### Mean nearest-neighbour distance and surface energy for films with (111) faces, as calculated

Calculations with PBE in GPAW 26.7.0 give the mean nearest-neighbour distance and surface energy for the 12 films with (111) faces in the table below.

| crystal | crystal structure | film | mean nearest-neighbour distance (Å) | surface energy (J/m²) |
|---|---|---|---|---|
| K(111) | bcc | 10.6 Å | 4.4688 | 0.142 |
| Mg2Sn(111) | antifluorite | 11.8 Å | 2.8898 | 0.437 |
| Ga2Au(111) | antifluorite | 3.6 Å | 2.6093 | 0.520 |
| In2Pt(111) | antifluorite | 7.5 Å | 2.7897 | 0.699 |
| Al(111) | fcc | 11.7 Å | 2.8582 | 0.851 |
| AlCu3(111) | Cu3Au type | 4.3 Å | 2.6088 | 1.225 |
| Cu(111) | fcc | 10.5 Å | 2.5636 | 1.296 |
| Cu3Pt(111) | Cu3Au type | 6.5 Å | 2.6056 | 1.373 |
| Rh(111) | fcc | 6.5 Å | 2.6683 | 1.986 |
| TaCo3(111) | Cu3Au type | 10.5 Å | 2.5233 | 2.746 |
| Fe(111) | bcc | 9.0 Å | 2.4062 | 2.759 |
| W(111) | bcc | 4.6 Å | 2.5015 | 3.514 |

The surface energy is highest for W(111), at 3.514 J/m², and lowest for K(111), at 0.142 J/m². Crystals with a higher surface energy mostly have a smaller mean nearest-neighbour distance. One exception: Al(111) has a higher surface energy than Ga2Au(111) (0.851 J/m² against 0.520 J/m²), while its mean nearest-neighbour distance is larger (2.8582 Å against 2.6093 Å). The same kind of exception appears with Rh(111) and AlCu3(111). Here Rh(111) is the one with the higher surface energy, 1.986 J/m² as opposed to 1.225 J/m², yet the mean nearest-neighbour distance of Rh(111), 2.6683 Å, is larger than the 2.6088 Å found for AlCu3(111).